**Table of crystals of space group F-43m that contain oxygen with band gap and mean nearest-neighbour distance**

The band gap and mean nearest-neighbour distance of 9 crystals of space group F-43m that contain oxygen are given below. Each value is a calculated result. The calculations used PBE in CP2K.

| crystal | band gap (eV) | mean nearest-neighbour distance (Å) |
|---|---|---|
| HfGeO4 | 4.6 | 1.778 |
| HfTiO4 | 3.9 | 1.836 |
| HfSnO4 | 3.8 | 1.927 |
| ZnAl4CdO8 | 3.1 | 1.958 |
| HfMoPbO6 | 1.2 | 2.049 |
| SrHfTiSnO6 | 2.3 | 2.160 |
| SrNbTlWO6 | 0.0 | 2.165 |
| CaZrRuPbO6 | 0.0 | 2.166 |
| CaZrSnPbO6 | 3.0 | 2.236 |

- Crystals with a larger mean nearest-neighbour distance mostly have a smaller band gap. This is a tendency, not a strict rule.
- An exception: CaZrSnPbO6 has a mean nearest-neighbour distance of 2.236 Å, above the 2.049 Å of HfMoPbO6. Its band gap, 3.0 eV, is larger than the 1.2 eV of HfMoPbO6.
- Compare SrHfTiSnO6 with CaZrRuPbO6. Their mean nearest-neighbour distances are close, 2.160 Å and 2.166 Å. Their band gaps are not, 2.3 eV and 0.0 eV.